Calculations with PBE in VASP supplied the formation energy, volume per atom, density and minimum optical phonon frequency shown below for 11 crystals that contain zinc.

```
crystal	formation energy (eV/atom)	volume per atom (Å³)	density (g/cm³)	min. optical phonon at Γ (cm⁻¹)
Zn2NiPd (P4/mmm)	-0.378	13.295	9.2	139
Mn3ZnN (Pm-3m)	-0.225	10.830	7.5	157
ZnHgTeSe (Pmm2)	-0.353	29.962	6.5	34
ZnHg2S3 (P3m1)	-0.315	24.619	6.3	23
ScZnAlPd (F-43m)	-0.654	16.368	6.2	104
ZnSnAs2 (P-4m2)	-0.184	26.288	5.3	58
BaZn4Si3 (P4/mmm)	-0.167	19.370	5.2	60
MgZn2Te2Se (P3m1)	-0.645	28.946	4.7	40
Mg3Zn2CdSe6 (P3m1)	-0.950	26.261	4.2	26
RbScZnN2 (P-4m2)	-0.600	19.469	3.8	51
MgZnSeS (Pmm2)	-1.025	23.357	3.6	82
```

There is a general tendency for the volume per atom to be smaller in crystals with a higher minimum optical phonon frequency. One exception is MgZn2Te2Se: its minimum optical phonon frequency of 40 cm⁻¹ is higher than the 23 cm⁻¹ of ZnHg2S3, but its volume per atom, 28.946 Å³, is larger than that of ZnHg2S3, 24.619 Å³. The minimum optical phonon frequency ranges from 23 cm⁻¹ for ZnHg2S3 to 157 cm⁻¹ for Mn3ZnN. Such calculations leave open whether each of these crystals can be made, and some of them exist only on paper.